# The interlayer binding energy, mean nearest-neighbour distance and minimum direct gap of sheets that contain sulfur from calculation

Every value in the table below is a calculated one: GPAW was used with PBE+D3(BJ) to obtain the interlayer binding energy, mean nearest-neighbour distance and minimum direct gap of 11 sheets that contain sulfur.

```
crystal,form,binding energy of the two layers (J/m²),mean nearest-neighbour distance (Å),minimum direct gap (eV)
WS2,"parallel, S over S",0.3554,2.41,1.91
ZrS2,"parallel, S over Zr",0.3425,2.56,1.64
SnS2,"parallel, S over Sn",0.2824,2.58,1.59
HfSeS,"parallel, S over Se",0.2675,2.59,1.56
GaInS2,"parallel, S over a hollow",0.2862,2.45,1.53
In2SeS,"parallel, Se over a hollow",0.2959,2.59,1.26
PtS2,"parallel, S over a deeper S",0.5212,2.39,1.19
WSeS,"turned 180°, S over Se",0.3786,2.45,1.15
PtSeS,"turned 180°, Se over Se",0.5101,2.44,1.14
ZrSeS,"turned 180°, S over Se",0.2792,2.60,1.13
MoSeS,"parallel, Se over S",0.3479,2.45,0.99
```

ZrSeS stands out with the largest mean nearest-neighbour distance in the table (2.60 Å), while the smallest mean nearest-neighbour distance belongs to PtS2 (2.39 Å). A larger mean nearest-neighbour distance and a lower interlayer binding energy tend to go together in these crystals, even if not every crystal fits the pattern. Not every pair follows this pattern. Compare ZrS2 and GaInS2: ZrS2 has the larger mean nearest-neighbour distance, 2.56 Å to 2.45 Å, and still its interlayer binding energy, 0.3425 J/m², is higher than the 0.2862 J/m² of GaInS2.